**Calculated band gaps of crystals of space group R3m**

With HLE17 in VASP 6.6.1, the band gaps were calculated for 10 crystals of space group R3m. The table collects the results. Before these calculations, the crystal structures had been relaxed with HSE06. Of the listed quantities, only the mean atomic mass is not a calculated result, since the formula fixes it.

```
crystal,band gap (eV),mean atomic mass (u)
Sc2SeC,1.21,45
BaTiO3,2.62,47
Zn3Be2Se4S,2.94,56
Mg2Zn3Se4S,2.61,59
Zn3Cd2Se4S,1.72,77
AlCdSbSe,1.17,85
Zn3Hg2Se4S,0.78,95
GaCdSbSe,0.43,96
GeTe,0.95,100
InCdSbSe,0.18,107
```

The largest band gap in the table belongs to Zn3Be2Se4S, at 2.94 eV, and the smallest to InCdSbSe, at 0.18 eV. Crystals with a higher mean atomic mass mostly have a smaller band gap, though not every pair follows this. For Zn3Be2Se4S and Sc2SeC the tendency is reversed: mean atomic mass 56 u against 45 u, band gap 2.94 eV against 1.21 eV, so Zn3Be2Se4S has the higher mean atomic mass but the larger band gap. For the crystals that contain antimony, 3 in number, the mean band gap is 0.59 eV. The rest come to 1.83 eV. Along AlCdSbSe 1.17 eV, GaCdSbSe 0.43 eV, InCdSbSe 0.18 eV, where one element moves down its group of the periodic table, the band gap goes down at every step.